### Results for point defects in crystals that contain aluminium: maximum shift of a host atom, outward shift of the neighbours and defect formation energy

For 12 point defects in crystals that contain aluminium, the table shows maximum shift of a host atom, outward shift of the neighbours and defect formation energy. These are results of PBE calculations run in GPAW 26.7.0.

```
crystal     crystal structure                                                                  defect  max. shift of a host atom (Å)  mean outward shift of neighbours (Å)  defect formation energy (eV)
NaAlO2                   R-3m  Al vacancy, +1.2% biaxial strain in the (0001) plane, cell of 27 atoms                           0.20                                 0.185                          11.2
Al2AsP                    R3m                     Al vacancy (next to 1 As and 3 P), cell of 27 atoms                           0.19                                 0.019                           4.8
Al8As5P3                   Cm                              Al vacancy (site 5 of 8), cell of 31 atoms                           0.21                                 0.045                           4.5
AlIn2P3                  P3m1                                            Al vacancy, cell of 23 atoms                           0.33                                 0.084                           4.5
AlGa2As3                 P3m1                    As vacancy (next to 1 Al and 3 Ga), cell of 23 atoms                           0.43                                -0.175                           3.0
Al3GaB2As6                 Cm                              As vacancy (site 2 of 6), cell of 35 atoms                           0.48                                -0.407                           2.6
HfAl                   P4/mmm                                            Al vacancy, cell of 31 atoms                           0.06                                 0.002                           2.5
Al4As3P                  Pmm2                      As-on-Al antisite (next to 4 As), cell of 32 atoms                           0.14                                 0.139                           2.3
TiTaAl6                P4/mmm                                     Al-on-Ta antisite, cell of 32 atoms                           0.05                                 0.028                           1.9
TaNbAl6                  C2/m       Ta-on-Al antisite (next to 8 Al, 3 Nb and 1 Ta), cell of 24 atoms                           0.05                                -0.003                           1.8
Al                   P6_3/mmc                              Al vacancy (site 2 of 2), cell of 47 atoms                           0.06                                -0.050                           0.6
MgAl2                  I4/mmm                                     Al-on-Mg antisite, cell of 27 atoms                           0.04                                -0.032                           0.0
```

The maximum shift of a host atom ranges from 0.04 Å for the Al-on-Mg antisite in MgAl2 to 0.48 Å for the As vacancy in Al3GaB2As6. Crystals with a higher defect formation energy mostly have a larger maximum shift of a host atom as well. Not every pair follows the tendency. The Al vacancy in NaAlO2 has a higher defect formation energy than the As vacancy in Al3GaB2As6 (11.2 eV and 2.6 eV), but its maximum shift of a host atom is smaller (0.20 Å and 0.48 Å). Likewise for the Al vacancy in Al2AsP and the As vacancy in AlGa2As3. The defect formation energy of the Al vacancy in Al2AsP is higher (4.8 eV against 3.0 eV), but its maximum shift of a host atom is smaller (0.19 Å against 0.43 Å). Taking the 5 crystals that contain arsenic, the maximum shift of a host atom averages 0.29 Å, against 0.11 Å for the remainder. Defect energies here are for neutral defects, with atoms exchanged with the pure elements.